We report the minimum direct gaps of 9 crystals of space group Cmc2_1, calculated at the PBEsol level with VASP 6.6.1. Prior to these calculations, all structures were relaxed using PBE. The mean atomic mass is not a calculated quantity but follows directly from the chemical formula.

| crystal | minimum direct gap (eV) | mean atomic mass (u) |
|---|---|---|
| SiSb2O5 | 2.73 | 43.95 |
| Cu2SiO3 | 1.41 | 33.86 |
| Ge2N2O | 2.60 | 37.85 |
| Li2SiO3 | 5.32 | 14.99 |
| TaTlO4 | 0.99 | 74.89 |
| Si2N2O | 4.82 | 20.04 |
| Na2SiO3 | 4.05 | 20.34 |
| SiAs2O5 | 3.37 | 32.24 |
| MgZn2O3 | 1.40 | 33.84 |

On the whole, the data show an inverse tendency, with a smaller minimum direct gap mostly found alongside a higher mean atomic mass. One exception is SiSb2O5 relative to MgZn2O3. The mean atomic mass is 43.95 u for SiSb2O5 and 33.84 u for MgZn2O3, but the minimum direct gap of SiSb2O5, 2.73 eV, is larger than the 1.40 eV of MgZn2O3. The largest minimum direct gap in the table belongs to Li2SiO3 (5.32 eV), and the smallest to TaTlO4 (0.99 eV). A mean minimum direct gap of 3.62 eV is obtained for the 6 crystals that contain silicon, as opposed to 1.66 eV for the rest of the set.